The density of states near the Fermi level, maximum atomic spin moment and degree of spin polarisation near the Fermi level of crystals that contain hafnium

Using Quantum ESPRESSO 7.5 at the PBEsol level, we have calculated the density of states near the Fermi level, maximum atomic spin moment and degree of spin polarisation near the Fermi level of 10 crystals that contain hafnium, and the table below sets them side by side. Before these calculations were made, the crystal structures had been relaxed with a different method, PBE.

```
crystal            DOS within 0.2 eV of the Fermi level (states/eV per atom)  max. spin moment of an atom (μB)  degree of spin polarisation (%)
HfVO4 (Cmmm)                                                            0.59                             0.833                           100.00
Sr2HfRuO6 (I4/m)                                                        0.28                             1.077                            96.37
HfCrCN (P4/mmm)                                                         0.46                             2.093                            47.69
Zr2HfVN4 (P4mm)                                                         0.53                             1.173                            32.81
HfV3N4 (Cmmm)                                                           0.70                             0.669                            30.21
HfCrN2 (P4/mmm)                                                         0.35                             2.468                            25.73
HfCrWC3 (P3m1)                                                          0.36                             1.679                            23.29
Zr2HfCrN4 (R3m)                                                         0.27                             1.831                            22.88
Hf3MoSi4 (Pm)                                                           0.52                             0.317                             8.55
HfCoNiSi2 (I-4m2)                                                       0.71                             0.328                             3.56
```

In the table, HfCoNiSi2 has the highest density of states near the Fermi level and Zr2HfCrN4 the lowest, with values of 0.71 states/eV per atom and 0.27 states/eV per atom respectively. The table suggests that the maximum atomic spin moment generally runs against the density of states near the Fermi level: crystals whose density of states near the Fermi level is higher mostly have a maximum atomic spin moment that is smaller.

The tendency does not hold for HfCrCN and Sr2HfRuO6. With a higher density of states near the Fermi level (0.46 states/eV per atom against 0.28 states/eV per atom), HfCrCN still has a larger maximum atomic spin moment (2.093 μB against 1.077 μB). Another case of this kind is HfVO4 set beside Hf3MoSi4: the density of states near the Fermi level of HfVO4 is higher (0.59 states/eV per atom versus 0.52 states/eV per atom), whereas its maximum atomic spin moment is larger, 0.833 μB against 0.317 μB for Hf3MoSi4.